Outward shift of the neighbours and maximum shift of a host atom of indium vacancies

The table below lists the outward shift of the neighbours and maximum shift of a host atom of 9 indium vacancies. All values were calculated with PBE in CP2K 2026.2.

```
crystal     crystal structure                                               defect  mean outward shift of neighbours (Å)  max. shift of a host atom (Å)
InPd5As                P4/mmm                         In vacancy, cell of 27 atoms                                   0.0                          0.046
In3AsP2                  P3m1           In vacancy (next to 4 P), cell of 23 atoms                                  −0.1                          0.211
In4As3P                  Amm2          In vacancy (next to 4 As), cell of 31 atoms                                  −0.3                          0.356
In3As2P                  Imm2  In vacancy (next to 3 As and 1 P), cell of 29 atoms                                  −0.3                          0.391
InSb              zinc blende                         In vacancy, cell of 31 atoms                                  −0.4                          0.428
Al2GaInSb4               P3m1                         In vacancy, cell of 31 atoms                                  −0.4                          0.446
GaInTeSe                    –                  In vacancy, sheet, cell of 35 atoms                                  −0.8                          1.467
ScInPN                    R3m                         In vacancy, cell of 27 atoms                                  −0.4                          1.790
In4AsN3                 P-43m                         In vacancy, cell of 31 atoms                                  −0.8                          2.231
```

When the crystals were compared, those with a larger outward shift of the neighbours mostly had a smaller maximum shift of a host atom. The In vacancy in ScInPN and the In vacancy in GaInTeSe went against this. With −0.4 Å, the In vacancy in ScInPN had a larger outward shift of the neighbours than the In vacancy in GaInTeSe, which had −0.8 Å. Even so, the maximum shift of a host atom of the In vacancy in ScInPN, 1.790 Å, was larger than that of the In vacancy in GaInTeSe, 1.467 Å. Of all the crystals in the table, the In vacancy in In4AsN3 had the largest maximum shift of a host atom (2.231 Å), and the In vacancy in InPd5As had the smallest maximum shift of a host atom (0.046 Å).